Computed shear modulus and maximum zone-centre phonon frequency without LO shift for crystals of space group Cmmm

The table lists the shear modulus and maximum zone-centre phonon frequency without LO shift of 13 crystals of space group Cmmm. All values come from calculations with PBE in SIESTA 5.4.2.

| crystal | shear modulus (GPa) | max. phonon at Γ, no LO shift (cm⁻¹) |
|---|---|---|
| InAg2Sn | 6 | 148.02 |
| TiSi | 46 | 362.57 |
| TaSi | 89 | 385.08 |
| Ni5Si3 | 74 | 444.52 |
| Al2Co | 64 | 466.93 |
| MgFeF4 | 36 | 479.08 |
| TiWO4 | 106 | 662.02 |
| NbWO4 | 120 | 670.51 |
| MnWO4 | 73 | 673.13 |
| TiMnO4 | 101 | 765.91 |
| HfGeO4 | 102 | 769.06 |
| NbAlO4 | 110 | 806.39 |
| W2MoO9 | 109 | 950.56 |

W2MoO9 shows the highest maximum zone-centre phonon frequency without LO shift in the table, at 950.56 cm⁻¹, while InAg2Sn shows the lowest maximum zone-centre phonon frequency without LO shift, at 148.02 cm⁻¹. In most pairs of crystals, the one with the higher shear modulus also has the higher maximum zone-centre phonon frequency without LO shift. TaSi runs against this trend. Its shear modulus is higher than that of MgFeF4 (89 GPa against 36 GPa), yet its maximum zone-centre phonon frequency without LO shift is lower (385.08 cm⁻¹ against 479.08 cm⁻¹). Averaged over the 7 crystals that contain oxygen, the maximum zone-centre phonon frequency without LO shift is 756.80 cm⁻¹. The remaining crystals average 381.03 cm⁻¹.